The effective electron mass and band gap of 6 crystals that contain lithium were calculated with WC in Elk and are gathered in the table that follows. All structures were first relaxed with PBEsol, and the properties were then calculated on those geometries. Unlike the other columns, the mean atomic mass comes from the formula alone and not from the calculations.

| crystal | structure | electron mass (mₑ) | mean atomic mass (u) | band gap (eV) |
|---|---|---|---|---|
| BaLiBi | P-6m2 | 0.1 | 118 | 0.3 |
| BaLiSb | P-6m2 | 0.1 | 89 | 0.6 |
| Li3P | P6_3/mmc | 0.3 | 13 | 0.6 |
| Li2Se | antifluorite | 0.4 | 31 | 2.8 |
| LiCl | rock salt | 0.5 | 21 | 6.3 |
| LiF | rock salt | 0.9 | 13 | 9.1 |

No crystal here exceeds LiF in band gap, and none falls below BaLiBi, whose value of 0.3 eV compares with 9.1 eV for LiF. There is a broad tendency for the effective electron mass to follow the band gap, so that a larger band gap mostly comes with a larger effective electron mass.

WC typically underestimates band gaps compared with measurement.